Young's modulus and mean nearest-neighbour distance computed for crystals of space group P2/m

The following table gives calculated values of Young's modulus and mean nearest-neighbour distance for 6 crystals of space group P2/m. All calculations used PET-OMat-S and were run in UPET.

```
crystal,Young's modulus (GPa),mean nearest-neighbour distance (Å)
Al7Co,67.8,2.6636
Fe2NiPt,212.6,2.5976
ScInN2,254.3,2.2806
HfNb7N8,255.8,2.1907
TiNb2N3,256.3,2.1665
MnWB8,477.0,1.8392
```

Reading down the mean nearest-neighbour distance column, the largest value is that of Al7Co, 2.6636 Å, and the smallest value is that of MnWB8, 1.8392 Å. The order by mean nearest-neighbour distance is the order by Young's modulus reversed, for every crystal in the table.